The following entries cover 9 single layers. Their effective electron mass, mean nearest-neighbour distance and effective hole mass are calculated values, obtained with PBE in GPAW.

| crystal | electron mass (mₑ) | mean nearest-neighbour distance (Å) | hole mass (mₑ) |
|---|---|---|---|
| Ga2TeS | 0.203 | 2.461 | 0.18 |
| AlGaIn2Se4 | 0.195 | 2.540 | 3.12 |
| HfSn2Se3S3 | 0.354 | 2.604 | 0.23 |
| In4TeSeS2 | 0.208 | 2.609 | 0.28 |
| CdSnSe2 | 0.337 | 2.654 | 0.69 |
| YInTe2Cl2 | 0.816 | 2.678 | 0.71 |
| CrSnTe3 | 0.561 | 2.778 | 0.23 |
| MnI2 | 0.947 | 2.917 | 0.55 |
| InBiTe2Se | 0.273 | 2.979 | 0.25 |

On the whole, the mean nearest-neighbour distance is larger where the effective electron mass is larger. The tendency does not hold for YInTe2Cl2 and InBiTe2Se. With an effective electron mass of 0.816 mₑ, YInTe2Cl2 exceeds InBiTe2Se (0.273 mₑ), while its mean nearest-neighbour distance of 2.678 Å is smaller than the 2.979 Å of InBiTe2Se.